Calculated values of lattice parameter a, net spin moment per atom and formation energy for crystals of space group P-4m2

For 7 crystals of space group P-4m2, we calculated the lattice parameter a, net spin moment per atom and formation energy with LDA, using VASP. The results are given below.

| crystal | a (Å) | net moment per atom (μB) | formation energy (eV/atom) |
|---|---|---|---|
| Mg3MnTe4 | 4.45 | 0.00 | -0.5444 |
| Mg3FeTe4 | 4.42 | 0.00 | -0.4947 |
| RbYCuN2 | 4.00 | 0.05 | -0.4522 |
| HfVO4 | 3.42 | 0.17 | -3.1762 |
| FePd3Pt4 | 3.85 | 0.55 | -0.0749 |
| FeNi3Pt4 | 3.68 | 0.72 | -0.0814 |
| MnZnTe2 | 4.27 | 1.21 | 0.0228 |

The net spin moment per atom mostly increases together with the formation energy. The trend does not hold for Mg3FeTe4 and HfVO4. Although the formation energy of Mg3FeTe4 is higher (-0.4947 eV/atom compared with -3.1762 eV/atom), its net spin moment per atom is smaller, at 0.00 μB against 0.17 μB.